Results for crystals of space group P4/mmm that contain carbon: density, mean nearest-neighbour distance and formation energy

Using MACE-MPA-0 in MACE, we obtain the density, mean nearest-neighbour distance and formation energy of 12 crystals of space group P4/mmm that contain carbon. The table below lists the results.

| crystal | density (g/cm³) | mean nearest-neighbour distance (Å) | formation energy (eV/atom) |
|---|---|---|---|
| Gd2YSbC | 7.43 | 2.66 | -0.657 |
| Ca6TeCN2 | 3.21 | 2.55 | -0.581 |
| HfTaC2 | 13.50 | 2.27 | -0.871 |
| ZrMoC2 | 7.53 | 2.26 | -0.304 |
| ZrNbCN | 7.42 | 2.26 | -1.145 |
| Ti6AlInC2 | 5.12 | 2.26 | -0.594 |
| HfMoC2 | 10.87 | 2.25 | -0.409 |
| HfCrC2 | 9.93 | 2.20 | -0.257 |
| TiMoC2 | 6.77 | 2.17 | -0.436 |
| Mn6GeSnC2 | 7.58 | 2.11 | -0.128 |
| Mn6Zn2CN | 7.07 | 2.08 | -0.179 |
| Mn6PtRuC2 | 9.45 | 2.08 | -0.127 |

Mn6PtRuC2 has the highest formation energy in the table, -0.127 eV/atom, and ZrNbCN has the lowest, -1.145 eV/atom. Crystals with a larger mean nearest-neighbour distance tend to have a lower formation energy, though the relation is not strict.

Compared with ZrNbCN, Ca6TeCN2 has a larger mean nearest-neighbour distance, 2.55 Å against 2.26 Å, but a formation energy that is higher, -0.581 eV/atom against -1.145 eV/atom. In the series TiMoC2 -0.436 eV/atom, ZrMoC2 -0.304 eV/atom, HfMoC2 -0.409 eV/atom, in which a single element descends its group, the formation energy changes direction along the way.